Calculated maximum zone-centre phonon frequency without LO shift and mean nearest-neighbour distance of crystals of space group Fd-3m

The table lists maximum zone-centre phonon frequency without LO shift and mean nearest-neighbour distance for 8 crystals of space group Fd-3m. All values were obtained from MACE-MPA-0 calculations in MACE 0.3.16.

| crystal | max. phonon at Γ, no LO shift (cm⁻¹) | mean nearest-neighbour distance (Å) |
|---|---|---|
| AlAu | 229.12 | 2.83 |
| PbS2 | 265.92 | 2.71 |
| ZrS2 | 311.49 | 2.58 |
| SnS2 | 315.56 | 2.59 |
| AlCu | 318.69 | 2.61 |
| KRu2S6 | 339.12 | 2.44 |
| MgNiO2 | 515.70 | 2.13 |
| La2Ti2O7 | 680.24 | 2.08 |

With 2.83 Å, the mean nearest-neighbour distance of AlAu is the largest in the set. At the other end, La2Ti2O7 has 2.08 Å. The data show a tendency for maximum zone-centre phonon frequency without LO shift to be lower where mean nearest-neighbour distance is larger. An exception is AlCu, whose mean nearest-neighbour distance of 2.61 Å exceeds that of ZrS2 (2.58 Å), yet whose maximum zone-centre phonon frequency without LO shift (318.69 cm⁻¹) is higher than that of ZrS2 (311.49 cm⁻¹).